Calculations with MACE-MPA-0 in MACE 0.3.16 gave the bulk modulus, Young's modulus, density and elastic constant C44 listed here for 13 crystals that contain cobalt.

| crystal | structure | bulk modulus (GPa) | Young's modulus (GPa) | density (g/cm³) | C44 (GPa) |
|---|---|---|---|---|---|
| CoMoB | P-62m | 337 | 355.3 | 8.99 | 189 |
| CoPtMo6 | Pm-3 | 274 | 213.3 | 11.30 | 57 |
| CoPt | P4/mmm | 237 | 290.0 | 15.59 | 137 |
| CoPt | WC type | 231 | 248.0 | 15.39 | 78 |
| TaCo3CuW | R3m | 230 | 208.8 | 13.31 | 73 |
| TaCoNi3Ge | P3m1 | 215 | 165.2 | 10.91 | 43 |
| MnCo3 | P-6m2 | 184 | 235.6 | 8.98 | 78 |
| FeCo2Ni | P3m1 | 175 | 177.5 | 8.56 | 51 |
| ZrCo2Pt2 | I4/mmm | 164 | 98.7 | 12.39 | 40 |
| CoPtSi4 | P4/mmm | 154 | 89.3 | 6.97 | 43 |
| Ga2Fe3Co3Ag2 | P4mm | 121 | 120.6 | 8.53 | 44 |
| YCoCuP2 | I-4m2 | 100 | 139.4 | 6.28 | 59 |
| Lu2In3Co | P6_3/mmc | 77 | 99.3 | 9.66 | 43 |

The elastic constant C44 is highest for CoMoB (189 GPa) and lowest for ZrCo2Pt2 (40 GPa). The Young's modulus and the elastic constant C44 tend to rise together: a higher Young's modulus usually goes with a higher elastic constant C44. Compare TaCoNi3Ge and Ga2Fe3Co3Ag2: the Young's modulus is 165.2 GPa for TaCoNi3Ge and 120.6 GPa for Ga2Fe3Co3Ag2, while the elastic constant C44 is 43 GPa and 44 GPa. So the crystal with the higher Young's modulus here has the lower elastic constant C44.